### Poisson's ratio, Young's modulus, elastic constant C11 and elastic constant C13 of crystals that contain lead

The table lists the Poisson's ratio, Young's modulus, elastic constant C11 and elastic constant C13 of 19 crystals that contain lead, calculated with PBE in the unnamed code.

```
crystal             Poisson's ratio  Young's modulus (GPa)  C11 (GPa)  C13 (GPa)
CaHf2PbO6 (P4/mmm)             0.28                 209.33      327.8      78.05
HfAl2PbO6 (P4/mmm)             0.25                 293.19      327.4     114.71
CaSn2PbO6 (P4/mmm)             0.27                 203.98      275.6      82.47
GaPb2SbO6 (P4/mmm)             0.29                 185.86      266.6      92.65
ScPb2SbO6 (P4/mmm)             0.27                 196.83      239.5      86.41
NbPb2 (P6_222)                 0.28                 112.58      134.1      51.43
NiRhPb4 (I422)                 0.33                  72.76      119.4      52.12
Ca3PbF8 (P4/mmm)               0.31                  84.51      110.4      43.39
WPbO4 (I4_1/amd)               0.37                  46.20       98.2      46.14
Ni3SnPbS2 (R-3m)               0.31                  69.04       96.2      44.81
SnPb2S3 (P-3m1)                0.26                  77.03       91.3      39.45
Cd2PbSe2S (P-3m1)              0.32                  64.52       88.2      43.20
Pb2SeS (R-3m)                  0.26                  71.73       85.5      37.20
CdPbSe2 (R-3m)                 0.32                  56.46       80.3      40.10
Ge3Pb (P-4m2)                  0.26                  63.02       79.5      31.91
Pb2BrClF2 (P4mm)               0.31                  37.01       70.7      26.90
ZnPbSeS (R3m)                  0.34                  39.44       65.7      22.94
MgPb (R-3m)                    0.34                  36.76       56.5      28.01
TlPb (R-3m)                    0.38                  23.34       48.6      24.86
```

- Most crystals with a higher elastic constant C11 also show a higher Young's modulus.
- WPbO4 and Pb2SeS are one exception to this tendency: WPbO4 has the higher elastic constant C11 (98.2 GPa against 85.5 GPa), yet its Young's modulus is lower (46.20 GPa against 71.73 GPa).
- The values of Young's modulus span from 293.19 GPa for HfAl2PbO6 down to 23.34 GPa for TlPb.